Minimum direct gaps of crystals that contain selenium

This entry collects minimum direct gaps of 14 crystals that contain selenium. We calculated everything with evGW0@r2SCAN, using VASP 6.6.1. All geometries had been relaxed with HSE06 before this step. For the mean atomic mass, the formula is all we need, so it isn't a result of the calculations.

```
crystal	minimum direct gap (eV)	mean atomic mass (u)
BeSe (NiAs type)	3.5	44
MgAl4As4Se (R3m)	2.9	51
CaAl4As4Se (R3m)	2.3	53
ZnAl4As4Se (R3m)	2.8	55
Al2CuAsSe2 (I-4m2)	1.6	58
CdCu2SiSe2S2 (Fmm2)	1.4	61
Al4HgAs4Se (R3m)	2.1	69
Al2Ag2TeSe3 (C2)	2.4	79
Ga2TeSe (Ima2)	0.6	87
Ga2Ag2TeSe3 (C2)	1.3	90
InAgSe2 (I-42d)	0.7	95
CdSe (zinc blende)	1.6	96
In2Ag2TeSe3 (C2)	0.7	101
Ge2Bi2Se5 (Cm)	0.7	106
```

The minimum direct gap runs from 0.6 eV for Ga2TeSe up to 3.5 eV for BeSe. On the whole, crystals with a higher mean atomic mass have a smaller minimum direct gap, though not every pair follows this. Al2Ag2TeSe3 and Al2CuAsSe2 don't fit this. The mean atomic mass of Al2Ag2TeSe3 is higher (79 u vs. 58 u), but its minimum direct gap of 2.4 eV is larger than the 1.6 eV of Al2CuAsSe2. CdSe also goes against the trend when compared with Ga2TeSe. It has the higher mean atomic mass, 96 u to 87 u, and still its minimum direct gap of 1.6 eV is larger than the 0.6 eV found for Ga2TeSe.